Crystals of space group Pmmn: shear modulus, Poisson's ratio and volume per atom

We report the shear modulus, Poisson's ratio and volume per atom of 7 crystals of space group Pmmn, calculated at the r2SCAN level with the unnamed plane-wave code.

```
crystal,shear modulus (GPa),Poisson's ratio,volume per atom (Å³)
InBi,15.10,0.3555,29.9
V2O5,34.91,0.2742,12.7
Nb2O5,55.84,0.3435,14.0
Ta2O5,63.97,0.3650,13.8
VPdPt,99.66,0.3171,14.3
VNi4Mo,101.28,0.3186,11.6
HfTiN2,155.61,0.2623,10.7
```

Shear moduli range from 15.10 GPa for InBi to 155.61 GPa for HfTiN2. Where the volume per atom is larger, the shear modulus is usually lower. An exception is VPdPt, whose volume per atom of 14.3 Å³ exceeds that of V2O5 (12.7 Å³), yet whose shear modulus (99.66 GPa) is higher than that of V2O5 (34.91 GPa). Crystals that contain oxygen (3 in total) have a mean shear modulus of 51.57 GPa, against 92.91 GPa for the others.